## Crystals that contain chlorine: band gap and formation energy

The band gap and formation energy in the following table were computed in VASP with PBEsol, for 13 crystals that contain chlorine. The mean atomic mass is given by the formula alone, so it is not a calculated result.

| crystal | structure | band gap (eV) | formation energy (eV/atom) | mean atomic mass (u) |
|---|---|---|---|---|
| Ga4As2BrCl | Pm | 0.7 | -0.2688 | 68.0 |
| RbKLiInCl6 | F-43m | 2.9 | -1.6635 | 45.9 |
| Cs2TiPCl | P-6m2 | 0.0 | -0.7783 | 76.0 |
| Cd2PCl | P3m1 | 0.0 | -0.3260 | 72.8 |
| KHgCl3 | cubic perovskite | 0.0 | -1.1417 | 69.2 |
| Cs2InAuCl6 | P4/mmm | 0.0 | -1.3097 | 79.0 |
| NaClO4 | F-43m | 4.6 | -0.5633 | 20.4 |
| Mg4Cr4P4BrCl3 | Imm2 | 0.0 | -0.3429 | 38.5 |
| Cu2AuCl3 | P-3m1 | 0.0 | -0.1353 | 71.7 |
| CsRbInCuCl6 | F-43m | 0.0 | -1.3953 | 60.9 |
| BaPbCl6 | R-3m | 0.4 | -1.3614 | 69.7 |
| MgZn3Cl8 | P1 | 4.3 | -1.3240 | 42.0 |
| CsKAgAuCl6 | P4_2/mmc | 0.0 | -1.0837 | 69.0 |

I don't see a clear connection between the formation energy and the band gap in these results. For the 3 crystals that contain indium, the average formation energy is -1.4562 eV/atom. For all the others it is -0.7325 eV/atom. Cs2InAuCl6 and MgZn3Cl8 have nearly the same formation energy (-1.3097 eV/atom and -1.3240 eV/atom), but clearly different band gaps: 0.0 eV against 4.3 eV.

Band gaps calculated with PBEsol are usually smaller than measured ones.